**The electron affinity, ionisation energy and minimum direct gap of films with (11-20) faces that contain nitrogen**

Listed here are 6 films with (11-20) faces that contain nitrogen with their electron affinity, ionisation energy and minimum direct gap, all calculated with PBE using VASP. Before these calculations, the crystal structures were relaxed with LDA.

| crystal | crystal structure | film | electron affinity (eV) | ionisation energy (eV) | minimum direct gap (eV) |
|---|---|---|---|---|---|
| MgSnN2(11-20) | R3m | 10.1 Å | 4.655 | 4.9 | 0.215 |
| YScAlN3(11-20) | P3m1 | 4.7 Å | 2.739 | 3.4 | 0.662 |
| YSc2AlN4(11-20) | R3m | 7.9 Å | 2.517 | 3.2 | 0.706 |
| GaInN2(11-20) | – | 8 Å, In at the surface | 4.485 | 5.3 | 0.819 |
| Y2Ga5In3N10(11-20) | – | 8 Å, Y at the surface | 2.379 | 3.6 | 1.258 |
| NaCNO(11-20) | R3m | 5.2 Å | 1.495 | 5.9 | 4.402 |

On the whole, a larger minimum direct gap goes with a smaller electron affinity. One departure from the tendency involves GaInN2(11-20) and YScAlN3(11-20). Although GaInN2(11-20) has the larger minimum direct gap of the two, at 0.819 eV against 0.662 eV, its electron affinity of 4.485 eV is larger than the 2.739 eV of YScAlN3(11-20). The minimum direct gap ranges from 0.215 eV for MgSnN2(11-20) to 4.402 eV for NaCNO(11-20).